# Table of maximum zone-centre phonon frequency without LO shift, density of states near the Fermi level and minimum optical phonon frequency for crystals of space group P4/nmm

This table collects the maximum zone-centre phonon frequency without LO shift, density of states near the Fermi level and minimum optical phonon frequency of 8 crystals of space group P4/nmm. The values come from r2SCAN calculations carried out in the unnamed code.

| crystal | max. phonon at Γ, no LO shift (cm⁻¹) | DOS within 0.2 eV of the Fermi level (states/eV per atom) | min. optical phonon at Γ (cm⁻¹) |
|---|---|---|---|
| ThAl2Au2 | 336.93 | 0.4 | 60.23 |
| WSiGe | 412.91 | 0.1 | 127.07 |
| TiCu | 312.56 | 0.6 | 180.50 |
| NaCdSi | 250.52 | 0.4 | 82.87 |
| ZrPdP2 | 337.99 | 0.5 | -100.52 |
| AgPt | 179.23 | 0.8 | 74.84 |
| TaCrN | 587.99 | 0.3 | 111.01 |
| TiRuGe | 279.29 | 0.4 | 141.22 |

The density of states near the Fermi level ranges from 0.1 states/eV per atom for WSiGe to 0.8 states/eV per atom for AgPt. A higher density of states near the Fermi level generally goes with a lower maximum zone-centre phonon frequency without LO shift. The trend does not hold for TiCu against NaCdSi. Although TiCu has a higher density of states near the Fermi level, 0.6 states/eV per atom compared with 0.4 states/eV per atom, its maximum zone-centre phonon frequency without LO shift of 312.56 cm⁻¹ is higher than the 250.52 cm⁻¹ of NaCdSi.

Imaginary phonon frequencies are listed here as negative values. A structure with one or more of them is not stable in this form.